Calculated mean nearest-neighbour distance and effective electron mass of crystals that contain selenium

The table lists the mean nearest-neighbour distance and effective electron mass of 15 crystals that contain selenium, calculated with PBEsol in VASP 6.6.1.

| crystal | mean nearest-neighbour distance (Å) | electron mass (mₑ) |
|---|---|---|
| ZnCd3TeSe3 (P3m1) | 2.59 | 0.06 |
| ZnCu2SiSe4 (I-42m) | 2.35 | 0.07 |
| Cd3Se2S (R3) | 2.57 | 0.07 |
| Mg4Cd4Te7Se (P3m1) | 2.74 | 0.11 |
| MgCd4HgSeS5 (Cm) | 2.51 | 0.11 |
| ZnIn2Se3S (Cm) | 2.44 | 0.12 |
| Be3Cd4Te6Se (Cm) | 2.51 | 0.13 |
| Y2CdSe4 (spinel) | 2.70 | 0.14 |
| Mg8TeSe4S3 (R-3m) | 2.68 | 0.29 |
| Zn2Pb6Se5S3 (Pm) | 2.67 | 0.30 |
| Li8Se3O (Pm-3m) | 2.30 | 0.43 |
| La2SeSO (Pmn2_1) | 2.58 | 0.64 |
| Y2CdSe4 (P3m1) | 2.65 | 0.77 |
| ScAgSe2 (P2_12_12_1) | 2.64 | 0.86 |
| Cs2H2SeSO8 (Pc) | 1.60 | 0.87 |

No crystal here exceeds Mg4Cd4Te7Se in mean nearest-neighbour distance, and none falls below Cs2H2SeSO8. No tendency connects the effective electron mass with the mean nearest-neighbour distance among these crystals.